This table contains 11 crystals of space group I-4m2. Their estimated Vickers hardness and elastic constant C13 were computed with PET-OMAD-S+D3(BJ) in UPET.

```
crystal	estimated Vickers hardness (GPa)	C13 (GPa)
Ga4InSb5	3.61	41.60
Ga4InSb3As2	3.82	45.31
AlGa2Sb3	4.11	42.38
Al2InSbAs2	4.34	49.25
Al2BSb2As	5.40	57.02
AlGa2As3	5.59	54.20
Al2BSbAs2	5.59	58.67
Al5As2P3	5.89	63.94
Ga4InP5	6.16	63.18
AlGa2P3	6.63	65.82
AlGa2N3	15.69	152.41
```

Values of estimated Vickers hardness extend from 3.61 GPa, calculated for Ga4InSb5, up to 15.69 GPa, calculated for AlGa2N3. As a rule, crystals whose estimated Vickers hardness is higher also have a higher elastic constant C13. One departure is seen for AlGa2Sb3, whose estimated Vickers hardness of 4.11 GPa is higher than the 3.82 GPa of Ga4InSb3As2, while its elastic constant C13 of 42.38 GPa is lower than the 45.31 GPa of Ga4InSb3As2. It cannot be concluded from these calculations that all of the crystals can be made. Some exist only on paper.